The table below lists 10 crystals of space group I4/mmm with their density and density of states near the Fermi level, all of them calculated with r2SCAN+rVV10 in the unnamed plane-wave code.

```
crystal   density (g/cm³)  DOS within 0.2 eV of the Fermi level (states/eV per atom)
V7Cu                 6.74                                                       1.12
LiAu8               17.45                                                       0.27
Cu8W                10.69                                                       0.44
PrNi2Sb2             8.27                                                       1.35
YNi2Si2              5.94                                                       0.58
Sn2CS2               5.77                                                       0.26
NiAuSn              12.19                                                       0.63
Si3Sn                4.73                                                       0.48
InCuAg2              9.86                                                       0.29
Fe2PdPt5            17.11                                                       0.70
```

If you run down the column, PrNi2Sb2 has the highest density of states near the Fermi level at 1.35 states/eV per atom, and Sn2CS2 has the lowest at 0.26 states/eV per atom. In this table the density of states near the Fermi level and the density don't show any clear relation to each other. The 3 crystals that contain nickel have a mean density of states near the Fermi level of 0.85 states/eV per atom, while the others average 0.51 states/eV per atom.